**Table of density of states near the Fermi level, substitution energy and distance to the site's neighbours, zirconium-doped crystals that contain nitrogen**

Calculated density of states near the Fermi level, substitution energy and distance to the site's neighbours for 14 zirconium-doped crystals that contain nitrogen follow. Method: PBEsol, program: VASP 6.6.1.

\begin{tabular}{lrrrrr}
\hline
crystal & crystal structure & defect & DOS within 0.4 eV of the Fermi level (states/eV per atom) & substitution energy (eV) & mean distance to neighbours (Å) \\
\hline
HfTi3CN & Amm2 & Zr-doped, cell of 24 atoms & 0.580 & 0.15 & 2.246 \\
HfTa2Nb3N6 & Amm2 & Zr-doped, cell of 24 atoms & 0.290 & -1.10 & 2.256 \\
NbN & WC type & Zr-doped, cell of 36 atoms & 0.186 & -0.26 & 2.259 \\
Hf3TiN4 & Pmmm & Zr-doped, cell of 32 atoms & 0.329 & 0.09 & 2.247 \\
TaNbCN & Amm2 & Zr-doped, cell of 24 atoms & 0.392 & -1.30 & 2.242 \\
Nb2Cr2CN & P4mm & Zr-doped, cell of 24 atoms & 0.491 & -0.16 & 2.209 \\
HfTi3N4 & R-3m & Zr-doped, cell of 32 atoms & 0.383 & 0.21 & 2.198 \\
Ti5NbN6 & P-3m1 & Zr-doped, cell of 48 atoms & 0.409 & -1.16 & 2.213 \\
NbMo3N4 & P-6m2 & Zr-doped, cell of 32 atoms & 0.343 & -0.20 & 2.237 \\
Hf3C2N & I4/mmm & Zr-doped, cell of 30 atoms & 0.201 & 0.11 & 2.304 \\
HfTiN2 & P4/mmm & Zr-doped, cell of 32 atoms & 0.389 & 0.20 & 2.211 \\
HfTiCN & R3m & Zr-doped, cell of 28 atoms & 0.289 & 0.23 & 2.261 \\
Hf2TiN3 & I4/mmm & Zr-doped, cell of 30 atoms & 0.355 & 0.13 & 2.242 \\
Ta4CN & P-3m1 & Zr-doped, cell of 24 atoms & 0.331 & -0.03 & 2.247 \\
\hline
\end{tabular}

As a rule, the density of states near the Fermi level is lower in crystals whose distance to the site's neighbours is larger. Compare Zr-doped HfTi3CN and Zr-doped HfTi3N4: distance to the site's neighbours is 2.246 Å and 2.198 Å, density of states near the Fermi level is 0.580 states/eV per atom and 0.383 states/eV per atom. So Zr-doped HfTi3CN has the larger distance to the site's neighbours but the higher density of states near the Fermi level. Of all entries, Zr-doped HfTi3CN shows the highest density of states near the Fermi level (0.580 states/eV per atom) and Zr-doped NbN the lowest (0.186 states/eV per atom). The distance to the site's neighbours of Zr-doped HfTi3CN and Zr-doped Hf3TiN4 is almost equal, 2.246 Å and 2.247 Å. Their density of states near the Fermi level differs clearly: 0.580 states/eV per atom against 0.329 states/eV per atom.

Neutral defects only. Each energy assumes atoms are exchanged with the pure elements.